Computed defect formation energy, gap between filled and empty levels and maximum atomic spin moment: point defects in crystals that contain potassium

Below are defect formation energy, gap between filled and empty levels and maximum atomic spin moment of 8 point defects in crystals that contain potassium, all computed with r2SCAN using VASP.

```
crystal   crystal structure                              defect  defect formation energy (eV)  gap between filled and empty levels (eV)  max. spin moment of an atom (μB)
KClO3                   R3m        Cl vacancy, cell of 44 atoms                          1.57                                     1.850                              0.37
K2BrClO6                R3m        Cl vacancy, cell of 69 atoms                          1.67                                     1.820                              0.37
K2O            antifluorite   Cu interstitial, cell of 49 atoms                          2.88                                     1.277                              0.28
KPd2O3                 R-3m         K vacancy, cell of 23 atoms                          3.09                                     0.000                              0.14
KFeSe2                 C2/c        Fe vacancy, cell of 31 atoms                          3.18                                     0.254                              3.40
KBi2SbO6                 R3         K vacancy, cell of 39 atoms                          3.52                                     0.297                              0.17
KTaO3      cubic perovskite         K vacancy, cell of 34 atoms                          4.94                                     0.000                              0.05
K6MgO4               P6_3mc  K-on-Mg antisite, cell of 44 atoms                          5.13                                     0.000                              0.21
```

The maximum atomic spin moment spans from 0.05 μB for the K vacancy in KTaO3 to 3.40 μB for the Fe vacancy in KFeSe2. Crystals whose gap between filled and empty levels is larger tend to have a larger maximum atomic spin moment as well. One case against the tendency is the Cu interstitial in K2O versus the Fe vacancy in KFeSe2: gap between filled and empty levels 1.277 eV against 0.254 eV, but maximum atomic spin moment 0.28 μB against 3.40 μB, so the maximum atomic spin moment of the Cu interstitial in K2O is smaller.